The table lists the mean nearest-neighbour distance and surface energy of 10 films that contain iridium. All values were calculated with PET-OMat-S in UPET 0.3.1.

| crystal | crystal structure | film | mean nearest-neighbour distance (Å) | surface energy (J/m²) |
|---|---|---|---|---|
| YCoIrSi2(100) | I-4m2 | 4.0 Å | 2.38 | 1.919 |
| Ti2NiIrGe2(100) | Pmn2_1 | 7.7 Å | 2.45 | 1.931 |
| Al3NiRhIr(110) | P4mm | 6.3 Å | 2.53 | 1.673 |
| Al2FeIr(110) | Heusler | 6.2 Å | 2.54 | 1.904 |
| RhIr3(010) | C2/m | 4.1 Å | 2.56 | 2.701 |
| IrRu(11-20) | WC type | 5.4 Å | 2.57 | 3.136 |
| IrSbTe(100) | Pca2_1 | 9.6 Å | 2.61 | 0.926 |
| Ir2Ru(0001) | CdI2 type | 20.1 Å | 2.67 | 2.013 |
| ZrIr3(111) | Cu3Au type | 4.6 Å | 2.68 | 2.154 |
| IrSn4(110) | Ccce | 11.3 Å | 2.71 | 0.669 |

Sorting by surface energy does not sort the mean nearest-neighbour distance in any clear way. The mean nearest-neighbour distance is largest for IrSn4(110) and smallest for YCoIrSi2(100). The two values are 2.71 Å and 2.38 Å.